The table lists the Young's modulus, volume per atom and lattice parameter c of 9 crystals of space group C2/m that contain thallium, calculated with PET-OMAD-S in UPET 0.3.1.

| crystal | Young's modulus (GPa) | volume per atom (Å³) | c (Å) |
|---|---|---|---|
| TlBiTeSe | 45 | 30.92 | 7.4938 |
| NaTlSb2Se4 | 51 | 26.48 | 7.1803 |
| Tl2SnPbTe4 | 29 | 31.93 | 7.8229 |
| NaTlSb2S4 | 49 | 23.88 | 7.0780 |
| Tl2PbSe3 | 29 | 27.03 | 8.4841 |
| Al5Tl2 | 35 | 20.68 | 10.6613 |
| NaTlSb2Te4 | 43 | 31.69 | 7.6044 |
| YTlTeS | 57 | 28.46 | 7.1044 |
| Tl2BiSbS4 | 57 | 25.39 | 6.9532 |

In general, the lattice parameter c decreases as the Young's modulus increases, though not in every case. The trend does not always hold. Al5Tl2 has a higher Young's modulus than Tl2SnPbTe4 (35 GPa against 29 GPa), yet its lattice parameter c is larger: 10.6613 Å compared with 7.8229 Å.

Averaged over the 3 crystals that contain sulfur, the lattice parameter c is 7.0452 Å. For the remaining crystals it is 8.2078 Å. In NaTlSb2S4 7.0780 Å, NaTlSb2Se4 7.1803 Å, NaTlSb2Te4 7.6044 Å, each step down the group raises the lattice parameter c.